# A look at band gaps in crystals of space group P3m1

None of the numbers below were measured. The band gaps of these 8 crystals of space group P3m1 were calculated with B3LYP in VASP. For the geometry, an earlier relaxation with PBE+D3(BJ) was used. Mean atomic masses need no calculations of this kind, since the formula fixes them.

```
crystal    mean atomic mass (u)  band gap (eV)
Hf2SeS3                      89            1.7
Bi6TeSe5                    148            0.5
Al4Se3S                      47            2.6
Mo2Se3S                      77            1.6
Sn2SeS3                      69            1.7
ZrSnSe2S2                    72            1.7
In4Se3S                      91            1.5
Ga4Se3S                      68            2.1
```

Crystals with a higher mean atomic mass tend to have a smaller band gap, though not in every case. Hf2SeS3 and Mo2Se3S go against this trend. Hf2SeS3 has the higher mean atomic mass (89 u against 77 u), yet its band gap is larger, at 1.7 eV against 1.6 eV. Al4Se3S has the largest band gap in the table, at 2.6 eV, and Bi6TeSe5 the smallest, at 0.5 eV.